**Calculated distance to the site's neighbours, density of states near the Fermi level and change in volume per atom for lead-doped crystals**

The table below lists the distance to the site's neighbours, density of states near the Fermi level and change in volume per atom of 7 lead-doped crystals, calculated with r2SCAN in VASP.

```
crystal    crystal structure                      defect  mean distance to neighbours (Å)  DOS within 0.4 eV of the Fermi level (states/eV per atom)  change in volume (%)
Al2GaCo3              P4/mmm  Pb-doped, cell of 24 atoms                             2.58                                                        0.4                 4.821
TaNbMo2P4               Amm2  Pb-doped, cell of 24 atoms                             2.70                                                        0.4                 4.682
HfTiCN                   R3m  Pb-doped, cell of 28 atoms                             2.43                                                        0.3                 3.161
Hf2GaSb3               P-4m2  Pb-doped, cell of 24 atoms                             2.98                                                        0.3                 2.599
Ga2SbP                  P3m1  Pb-doped, cell of 36 atoms                             2.80                                                        0.1                 2.445
GaMo3                  Pm-3n  Pb-doped, cell of 32 atoms                             2.85                                                        0.5                 1.733
InAlSb2                   Cm  Pb-doped, cell of 36 atoms                             3.40                                                        0.4                 0.995
```

The largest distance to the site's neighbours in the table was found for Pb-doped InAlSb2, at 3.40 Å. The smallest distance to the site's neighbours was that of Pb-doped HfTiCN, at 2.43 Å. On the whole, the change in volume per atom tended to be smaller where the distance to the site's neighbours was larger. Comparing Pb-doped Al2GaCo3 with Pb-doped HfTiCN gave an exception. Pb-doped Al2GaCo3 had a larger distance to the site's neighbours, 2.58 Å against 2.43 Å, and still a change in volume per atom that was larger, 4.821 % against 3.161 %. For the 3 crystals that contain antimony, the mean distance to the site's neighbours came to 3.06 Å, compared with 2.64 Å for the others.